# Table of band gap, formation energy, volume per atom and density for crystals of space group Pnma

We calculate the band gap, formation energy, volume per atom and density of 10 crystals of space group Pnma with r2SCAN, using VASP, and collect the results below.

| crystal | band gap (eV) | formation energy (eV/atom) | volume per atom (Å³) | density (g/cm³) |
|---|---|---|---|---|
| NbIrSi | 0.000 | -0.940 | 14.821 | 11.70 |
| TaTlS3 | 0.733 | -0.965 | 23.754 | 6.73 |
| VCdO3 | 0.000 | -2.112 | 10.634 | 6.60 |
| BiSeBr | 1.944 | -0.688 | 31.986 | 6.37 |
| TlPbI3 | 2.689 | -0.908 | 41.835 | 6.29 |
| CaCo2O4 | 1.217 | -1.935 | 9.351 | 5.63 |
| LaSi | 0.000 | -0.806 | 25.836 | 5.37 |
| YAlO3 | 6.249 | -3.704 | 10.167 | 5.35 |
| Mg2SiO4 | 5.672 | -3.128 | 10.272 | 3.25 |
| Li3NbO4 | 5.851 | -2.667 | 11.523 | 3.20 |

NbIrSi has the highest density in the table, at 11.70 g/cm³, and Li3NbO4 the lowest, at 3.20 g/cm³. Crystals with a larger band gap mostly have a lower density. The trend fails for BiSeBr against LaSi: BiSeBr leads in band gap (1.944 eV against 0.000 eV), but its density is higher (6.37 g/cm³ against 5.37 g/cm³). Crystals that contain oxygen, 5 in all, average 4.81 g/cm³ in density, against 7.29 g/cm³ for the remainder.